**Table: minimum direct gaps of crystals of four elements**

Listed below are the minimum direct gaps of 12 crystals of four elements, as calculated with PBEsol in VASP. Keep in mind that the mean atomic mass comes from the chemical formula, not from the calculations.

<table>
<tr><th>crystal</th><th>structure</th><th>mean atomic mass (u)</th><th>minimum direct gap (eV)</th></tr>
<tr><td>CsRbAu2O4</td><td>Amm2</td><td>85</td><td>1.9</td></tr>
<tr><td>Al2GaBiAs2</td><td>I-4m2</td><td>80</td><td>0.2</td></tr>
<tr><td>Mg3Pb3SeS5</td><td>P3m1</td><td>78</td><td>1.1</td></tr>
<tr><td>BaTiPb2O6</td><td>P4mm</td><td>70</td><td>1.1</td></tr>
<tr><td>Al2Ga2SbAs3</td><td>Pm</td><td>67</td><td>0.6</td></tr>
<tr><td>Zr3Ti2Pb5O15</td><td>Cm</td><td>66</td><td>2.7</td></tr>
<tr><td>Al2In6AsP7</td><td>P3m1</td><td>65</td><td>0.9</td></tr>
<tr><td>HfAl2SnO6</td><td>R3</td><td>45</td><td>3.0</td></tr>
<tr><td>Mg2Zn3Cd3O8</td><td>P3m1</td><td>44</td><td>0.3</td></tr>
<tr><td>Al2BSbP2</td><td>P3m1</td><td>41</td><td>1.4</td></tr>
<tr><td>AlIn3B2N6</td><td>Cm</td><td>40</td><td>0.7</td></tr>
<tr><td>Sc2SiSnO7</td><td>Cm</td><td>32</td><td>4.1</td></tr>
</table>

In this table, the minimum direct gap and the mean atomic mass show no clear relation. The mean minimum direct gap is 2.2 eV for the 6 crystals that contain oxygen and 0.8 eV for all others. The minimum direct gap is largest for Sc2SiSnO7 (4.1 eV) and smallest for Al2GaBiAs2 (0.2 eV).